**Results for point defects in crystals that contain arsenic: outward shift of the neighbours and maximum shift of a host atom**

For 12 point defects in crystals that contain arsenic we compute the outward shift of the neighbours and maximum shift of a host atom with PBE in VASP 6.6.1. The table gives the values.

```
crystal      crystal structure                                                                                              defect  mean outward shift of neighbours (Å)  max. shift of a host atom (Å)
GaInAsP                   P3m1                                         In-on-As antisite (next to 1 Ga and 3 In), cell of 32 atoms                                  0.13                          0.198
Al2Ga4SbAs5               P3m1                                                   As-on-Ga antisite (site 4 of 4), cell of 36 atoms                                  0.12                          0.131
In4Sb2AsP                P-42m                                                                 In-on-As antisite, cell of 32 atoms                                  0.11                          0.209
Si2AsP                       –                                             As-on-P antisite (site 1 of 3), sheet, cell of 36 atoms                                  0.02                          0.047
GaIn2As3                  Imm2  Ga-on-As antisite (next to 2 Ga and 2 In), −1% biaxial strain in the (001) plane, cell of 30 atoms                                 −0.01                          0.069
Ga3AlAs4                  P3m1                                                   Al-on-Ga antisite (site 2 of 3), cell of 32 atoms                                 −0.01                          0.009
Al4GaAsP4                   Cm                                                          Al vacancy (site 1 of 4), cell of 29 atoms                                 −0.02                          0.073
AlGa3Sb2As2                R3m                                                         Sb vacancy (next to 4 Ga), cell of 31 atoms                                 −0.06                          0.362
In2AsP                     R3m                                                 In vacancy (next to 1 As and 3 P), cell of 27 atoms                                 −0.12                          0.289
AlIn4As4P                  R3m                                                          In vacancy (site 3 of 4), cell of 29 atoms                                 −0.20                          0.403
InAs                  wurtzite                                In vacancy, −3% biaxial strain in the (0001) plane, cell of 35 atoms                                 −0.41                          0.431
Al3In2SbAs4                 Cm                                                          Al vacancy (site 1 of 3), cell of 29 atoms                                 −0.49                          2.186
```

The maximum shift of a host atom is largest for the Al vacancy in Al3In2SbAs4, at 2.186 Å, and smallest for the Al-on-Ga antisite in Ga3AlAs4, at 0.009 Å. In most cases a larger outward shift of the neighbours comes with a smaller maximum shift of a host atom. A comparison of the In-on-As antisite in GaInAsP and the Al-on-Ga antisite in Ga3AlAs4 runs against this tendency. The In-on-As antisite in GaInAsP has the larger outward shift of the neighbours of the two (0.13 Å against −0.01 Å), while its maximum shift of a host atom (0.198 Å) is larger than that of the Al-on-Ga antisite in Ga3AlAs4 (0.009 Å). Averaging over the 4 crystals that contain antimony, we obtain a maximum shift of a host atom of 0.722 Å. The remaining crystals average 0.190 Å.